Formation energy and band gap of crystals of three elements

The table lists the formation energy and band gap of 6 crystals of three elements, calculated with r2SCAN+D3(BJ) in GPAW.

```
crystal          structure  formation energy (eV/atom)  band gap (eV)
ZrHfBr8                 P2                       −1.83          3.156
Ga3Te2S               C2/m                       −0.52          1.280
NbI2Cl2               Immm                       −1.26          1.186
Ga3AlAs4              P3m1                       −0.47          1.183
RbGeI3    cubic perovskite                       −1.07          0.467
Sn2Se3S              P-6m2                       −0.18          0.000
```

The formation energy tends to be lower where the band gap is larger. One exception: Ga3Te2S has a larger band gap than NbI2Cl2 (1.280 eV against 1.186 eV), while its formation energy is higher (−0.52 eV/atom against −1.26 eV/atom). For NbI2Cl2 and Ga3AlAs4, the band gap is close (1.186 eV, 1.183 eV), while the formation energy is not (−1.26 eV/atom, −0.47 eV/atom). The formation energy is highest for Sn2Se3S (−0.18 eV/atom) and lowest for ZrHfBr8 (−1.83 eV/atom).